We calculated the maximum atomic spin moment and maximum gap near the Fermi level of 15 point defects in crystals that contain oxygen with HISS. The runs were done in the unnamed plane-wave code. The table below collects the results. The geometries come from an earlier relaxation with r2SCAN.

```
crystal    crystal structure                                            defect  max. spin moment of an atom (μB)  max. gap near the Fermi level (eV)
Ba2LaRuO6                P-1                        Mn-doped, cell of 40 atoms                             2.878                               0.917
CuScO2              P6_3/mmc        middle pair of P dopants, cell of 32 atoms                             0.300                               1.878
CoMoTeO6                   –  O vacancy (1-fold site), sheet, cell of 35 atoms                             2.715                               2.239
TiO2                  rutile                                          3.12% Br                             0.620                               2.945
BaY2O4                spinel                      Ba vacancy, cell of 27 atoms                             0.511                               3.140
Li6PBrO5               F-43m                       P vacancy, cell of 51 atoms                             1.186                               3.492
SrSiO3                  C2/c                         B-doped, cell of 30 atoms                             0.385                               3.843
ZnMoO4                     –                 Li-doped, sheet, cell of 36 atoms                             0.648                               3.935
TiAl2O5                 Cmcm                        Cd-doped, cell of 48 atoms                             0.290                               3.938
Sr3V2O8                 R-3m                        Na-doped, cell of 26 atoms                             0.327                               4.045
SrO2                    Cmcm                        La-doped, cell of 36 atoms                             0.508                               4.127
Sr3GeO5                P-43m                        Al-doped, cell of 36 atoms                             0.253                               4.194
CaCl2O4                    –               Ca vacancy, sheet, cell of 27 atoms                             0.082                               4.712
Ba4Zr3O10             I4/mmm                        Na-doped, cell of 34 atoms                             0.165                               5.265
BeO                 wurtzite                         H-doped, cell of 72 atoms                             0.074                               6.241
```

- H-doped BeO has the largest maximum gap near the Fermi level in the table, at 6.241 eV. Mn-doped Ba2LaRuO6 has the smallest, at 0.917 eV.
- A larger maximum atomic spin moment usually goes with a smaller maximum gap near the Fermi level in this set.
- The trend does not hold for Li-doped ZnMoO4 and CuScO2 (middle pair of P dopants). Li-doped ZnMoO4 has a maximum atomic spin moment of 0.648 μB, which is larger than the 0.300 μB of CuScO2 (middle pair of P dopants). Its maximum gap near the Fermi level of 3.935 eV is still larger than the 1.878 eV of CuScO2 (middle pair of P dopants).